Table of formation energy, minimum optical phonon frequency and bulk modulus for crystals of space group C222

The table below holds formation energy, minimum optical phonon frequency and bulk modulus for 10 crystals of space group C222. All values were calculated with PET-MAD-S 1.6 using UPET.

<table>
<tr><th>crystal</th><th>formation energy (eV/atom)</th><th>min. optical phonon at Γ (cm⁻¹)</th><th>bulk modulus (GPa)</th></tr>
<tr><td>CuAgSn8</td><td>0.143</td><td>27</td><td>51.6</td></tr>
<tr><td>In8CuAg3</td><td>-0.023</td><td>30</td><td>58.7</td></tr>
<tr><td>V2H</td><td>-0.176</td><td>192</td><td>171.3</td></tr>
<tr><td>Ti2WGe6</td><td>-0.224</td><td>112</td><td>127.5</td></tr>
<tr><td>V3Si4As2</td><td>-0.279</td><td>150</td><td>156.7</td></tr>
<tr><td>Ti2VGe6</td><td>-0.298</td><td>107</td><td>117.4</td></tr>
<tr><td>Ti2TaGe6</td><td>-0.333</td><td>101</td><td>117.6</td></tr>
<tr><td>Ti2NbGe6</td><td>-0.372</td><td>107</td><td>117.0</td></tr>
<tr><td>Ta2VSi6</td><td>-0.447</td><td>128</td><td>169.3</td></tr>
<tr><td>HfTi2VSi8</td><td>-0.478</td><td>149</td><td>136.0</td></tr>
</table>

V2H has the highest bulk modulus in the table, 171.3 GPa. CuAgSn8 has the lowest, 51.6 GPa. Where the minimum optical phonon frequency is higher, the bulk modulus is mostly higher too. Exception: Ti2NbGe6 has the higher minimum optical phonon frequency (107 cm⁻¹ vs 101 cm⁻¹ for Ti2TaGe6), but its bulk modulus is lower (117.0 GPa vs 117.6 GPa). Bulk modulus along the group: Ti2VGe6 117.4 GPa, Ti2NbGe6 117.0 GPa, Ti2TaGe6 117.6 GPa. Not monotonic. Mean bulk modulus: 150.1 GPa for the 5 crystals that contain vanadium, 94.5 GPa for the others.